## Values of density, volume per atom and density of states near the Fermi level in crystals of space group I4/mmm

The table lists the density, volume per atom and density of states near the Fermi level of 12 crystals of space group I4/mmm. All values come from calculations with rev-vdW-DF2 in CP2K.

\begin{tabular}{lrrr}
\hline
crystal & density (g/cm³) & volume per atom (Å³) & DOS within 0.2 eV of the Fermi level (states/eV per atom) \\
\hline
CdHg2 & 11.411 & 24.9 & 0.32 \\
BaRh2As2 & 7.521 & 21.8 & 0.64 \\
SrFe2As2 & 6.383 & 18.2 & 0.66 \\
Ti2Ag & 6.601 & 17.1 & 0.75 \\
TaAs2 & 10.761 & 17.0 & 0.47 \\
TaAl2 & 7.777 & 16.7 & 0.68 \\
TaGe2 & 10.835 & 16.7 & 0.29 \\
MoAs2 & 8.196 & 16.6 & 0.70 \\
NbMo2 & 9.577 & 16.5 & 0.52 \\
TiAl3 & 3.364 & 15.9 & 0.45 \\
NbSi2 & 5.524 & 14.9 & 0.32 \\
Rh & 11.938 & 14.3 & 1.54 \\
\hline
\end{tabular}

In these crystals, the volume per atom does not follow the density of states near the Fermi level in any clear way. No crystal here exceeds Rh in density of states near the Fermi level (1.54 states/eV per atom), and none falls below TaGe2 (0.29 states/eV per atom).